## Calculated density and volume per atom for crystals that contain bismuth

For 15 crystals that contain bismuth, density and volume per atom were calculated with PET-OMat-S using UPET. The results are listed below. Unlike the other columns, mean atomic mass follows from the formula alone.

| crystal | density (g/cm³) | mean atomic mass (u) | volume per atom (Å³) |
|---|---|---|---|
| In5BiSb4 (Cm) | 5.661 | 127.01 | 37.258 |
| BiSb (P2_1/m) | 7.881 | 165.37 | 34.841 |
| SnBi2Se2S (Imm2) | 7.412 | 121.11 | 27.135 |
| Sc6BiSb (P-6m2) | 5.381 | 75.06 | 23.164 |
| CuBiS2 (P4/mmm) | 6.653 | 84.16 | 21.006 |
| ZrRuBi (P-62m) | 10.853 | 133.76 | 20.466 |
| GdBi2IO4 (P4/mmm) | 8.260 | 95.76 | 19.251 |
| AlWBi (I4mm) | 12.235 | 139.93 | 18.993 |
| TaBiSb2O10 (Amm2) | 5.290 | 56.67 | 17.790 |
| Fe6PbBi (P-6m2) | 10.053 | 93.91 | 15.511 |
| KHf2BiO6 (P4/mmm) | 8.326 | 70.11 | 13.982 |
| Bi2TeO6 (Cmce) | 8.497 | 71.28 | 13.931 |
| BiFeO3 (cubic perovskite) | 8.508 | 62.56 | 12.211 |
| NiBiO3 (P4mm) | 8.708 | 63.13 | 12.039 |
| BiF3 (Fm-3m) | 9.222 | 66.49 | 11.973 |

Values of volume per atom range from 11.973 Å³ for BiF3 to 37.258 Å³ for In5BiSb4. In most pairs of crystals, the one with the larger volume per atom also has the higher mean atomic mass. Sc6BiSb and AlWBi do not fit this pattern. Volume per atom is larger for Sc6BiSb (23.164 Å³ against 18.993 Å³), while its mean atomic mass is lower (75.06 u against 139.93 u). For GdBi2IO4 and AlWBi, volume per atom is nearly equal at 19.251 Å³ and 18.993 Å³, while mean atomic mass differs clearly, 95.76 u against 139.93 u. The 4 entries that contain antimony have an average volume per atom of 28.263 Å³, compared with 16.954 Å³ for all other entries.